This table brings together 15 crystals that contain titanium and their density of states near the Fermi level, density, formation energy and volume per atom. The numbers come from PBEsol calculations run in VASP.

```
crystal     structure  DOS within 0.2 eV of the Fermi level (states/eV per atom)  density (g/cm³)  formation energy (eV/atom)  volume per atom (Å³)
Ti2VW2N5         I4mm                                                      0.483           10.246                      -1.048                 9.471
Ti2TaN3            Cm                                                      0.711            8.883                      -1.524                 9.930
TiTaN2         P4/mmm                                                      0.446           10.712                      -1.550                 9.953
TiMoC2         P4/mmm                                                      0.402            6.992                      -0.508                 9.965
HfTi3C3N          R3m                                                      0.178            7.466                      -1.203                10.345
TiTa4N5         P-6m2                                                      0.311           13.378                      -1.416                10.447
TiRu        CsCl type                                                      0.263            8.769                      -0.753                14.102
TiNiPt2Si4         Pm                                                      0.577            8.807                      -0.606                14.354
Ti2WSi2Ge4         C2                                                      0.302            7.880                      -0.426                14.663
TiNbW2Si4        Pmm2                                                      0.472            8.756                      -0.306                14.716
TiNbSi4        I4/mmm                                                      0.639            4.322                      -0.183                16.207
TiAg3          I4/mmm                                                      0.804            9.380                       0.064                16.440
TiTa         I4_1/amd                                                      1.713           11.156                       0.059                17.029
Ti3Ta2           P3m1                                                      1.418            9.751                       0.128                17.217
LaYTi2Se6       Fm-3m                                                      0.510            5.719                      -1.175                23.153
```

No crystal here goes above the volume per atom of LaYTi2Se6, which is 23.153 Å³, or below that of Ti2VW2N5, which is 9.471 Å³. On the whole, crystals with a higher formation energy also have a larger volume per atom, though not every pair follows this. Not every crystal fits, though. Ti2WSi2Ge4 has a higher formation energy than LaYTi2Se6 (-0.426 eV/atom against -1.175 eV/atom), yet a smaller volume per atom (14.663 Å³ against 23.153 Å³). The mean volume per atom is 10.029 Å³ among the 5 crystals that contain nitrogen, compared with 15.785 Å³ among the rest.